**Calculated Young's modulus and bulk modulus for crystals that contain iron**

The table below lists the Young's modulus and bulk modulus of 15 crystals that contain iron, all calculated with MACE-MPA-0 in MACE.

```
crystal	Young's modulus (GPa)	bulk modulus (GPa)
Mn2FeCo2Ni7 (Pm)	251.2	188.32
Zn5FeO6 (Cm)	91.7	125.10
FeNi4Cu2Pt (P4mm)	201.1	188.82
FeH2SeO5 (C2/c)	49.4	44.61
FeCoNi (Imm2)	190.0	171.99
InFe3Rh4 (Pmmm)	153.3	190.08
Fe2SiGe (P2_1)	254.0	155.19
FeCoW4B4 (C2/m)	520.6	390.06
Fe2CoRh (Cmcm)	220.2	207.35
Fe2CoNiB2 (Fmm2)	308.4	228.90
FeCo2Pt3 (Pmmm)	266.7	224.07
ZnFeCo2Ni4 (Pmm2)	215.1	181.06
Fe3Pd5 (Pmm2)	148.2	163.50
Al3Fe4 (I4/mmm)	166.2	126.12
CrFeSiGe (P2_1)	206.0	128.62
```

Bulk modulus and Young's modulus tend to move together here. The crystals with a higher bulk modulus mostly show a higher Young's modulus. Compare InFe3Rh4 and Fe2SiGe: InFe3Rh4 has a bulk modulus of 190.08 GPa and Fe2SiGe one of 155.19 GPa, so InFe3Rh4 has the higher bulk modulus. Its Young's modulus is lower, though: 153.3 GPa for InFe3Rh4, 254.0 GPa for Fe2SiGe. The highest Young's modulus belongs to FeCoW4B4 (520.6 GPa), the lowest to FeH2SeO5 (49.4 GPa).